### Crystals of space group P6/mmm: density and volume per atom

PBE calculations in the unnamed code gave the density and volume per atom listed here for 9 crystals of space group P6/mmm. Mean atomic masses come from the formulas, not from the calculations.

| crystal | mean atomic mass (u) | density (g/cm³) | volume per atom (Å³) |
|---|---|---|---|
| BaPb4 | 193.23 | 8.33 | 38.51 |
| Au2W3 | 189.09 | 12.27 | 25.59 |
| BaIr2 | 173.92 | 11.02 | 26.20 |
| FePt3 | 160.27 | 13.93 | 19.10 |
| TaF | 99.97 | 11.14 | 14.89 |
| La3Hf2C4 | 91.31 | 5.29 | 28.66 |
| NbFe2N3 | 41.10 | 5.34 | 12.77 |
| CaNb2O5 | 38.24 | 3.37 | 18.83 |
| Ca2SiC6 | 20.03 | 1.82 | 18.27 |

On the whole, the mean atomic mass is higher where the density is higher. FePt3 and BaPb4 are an exception. With 13.93 g/cm³ against 8.33 g/cm³, FePt3 has the higher density, yet its mean atomic mass of 160.27 u is lower than the 193.23 u of BaPb4. Although the atoms of BaPb4 are heavier, its volume per atom of 38.51 Å³ against 19.10 Å³ for FePt3 more than makes up for it, so BaPb4 is the less dense of the two. Of all entries, FePt3 has the highest density (13.93 g/cm³) and Ca2SiC6 the lowest density (1.82 g/cm³).